Crystals of space group P3m1 that contain nitrogen: Young's modulus, electronic permittivity and Debye temperature

We list below the Young's modulus, electronic permittivity and Debye temperature of 6 crystals of space group P3m1 that contain nitrogen. None of these numbers is measured: all come from PBE calculations run in the unnamed code.

| crystal | Young's modulus (GPa) | electronic relative permittivity | elastic Debye temperature (K) |
|---|---|---|---|
| Sc2GaN3 | 134.55 | 6.7 | 489.89 |
| ScGa5N6 | 205.76 | 6.2 | 553.91 |
| ScAl3Ga2N6 | 225.36 | 5.5 | 673.31 |
| GaAlN2 | 277.84 | 5.2 | 724.87 |
| Al2GaN3 | 284.49 | 5.0 | 777.54 |
| AlBN2 | 358.50 | 4.8 | 1076.33 |

The electronic permittivity is highest for Sc2GaN3, at 6.7, and lowest for AlBN2, at 4.8. Sorting the crystals by Debye temperature gives exactly the reverse of their order by electronic permittivity, without exception. Splitting the table in two, we find a mean electronic permittivity of 6.1 for the 3 crystals that contain scandium and of 5.0 for the rest.